## Effective electron mass, refractive index and minimum direct gap computed for a set of crystals that contain oxygen

Below are calculated effective electron mass, refractive index and minimum direct gap for 7 crystals that contain oxygen. The method throughout is r2SCAN+D3(BJ)-ATM, and the code is the unnamed code. The crystal structures were relaxed beforehand with r2SCAN, not with the method used for these values.

| crystal | electron mass (mₑ) | long-wavelength refractive index | minimum direct gap (eV) |
|---|---|---|---|
| HfSi3O8 (C222) | 1.92 | 1.84 | 5.66 |
| HfTiO4 (Pmc2_1) | 1.62 | 1.85 | 3.52 |
| HfTi3O8 (C222) | 0.73 | 2.33 | 2.68 |
| Sc2SiGeO7 (Cm) | 2.17 | 1.86 | 5.18 |
| La2SiGeO7 (Cm) | 0.55 | 1.81 | 4.95 |
| YScSi2O7 (C2) | 1.92 | 1.79 | 5.51 |
| Zr3HfO8 (C222) | 0.66 | 2.01 | 4.63 |

Crystals with a higher refractive index tend to have a smaller minimum direct gap, though this is a tendency and not a strict rule. For HfSi3O8 and La2SiGeO7 the rule breaks down. The refractive index is 1.84 for HfSi3O8 and 1.81 for La2SiGeO7, while the minimum direct gap is 5.66 eV for HfSi3O8 and 4.95 eV for La2SiGeO7, so the minimum direct gap of HfSi3O8 is larger. If we take only the 4 crystals that contain silicon, the refractive index averages 1.83. Over the remaining crystals it averages 2.06. For HfSi3O8 the refractive index is 1.84 and the minimum direct gap is 5.66 eV. For HfTiO4 the refractive index is almost the same, 1.85, but the minimum direct gap is 3.52 eV. Of all the entries, HfTi3O8 has the highest refractive index, at 2.33, and YScSi2O7 has the lowest, at 1.79.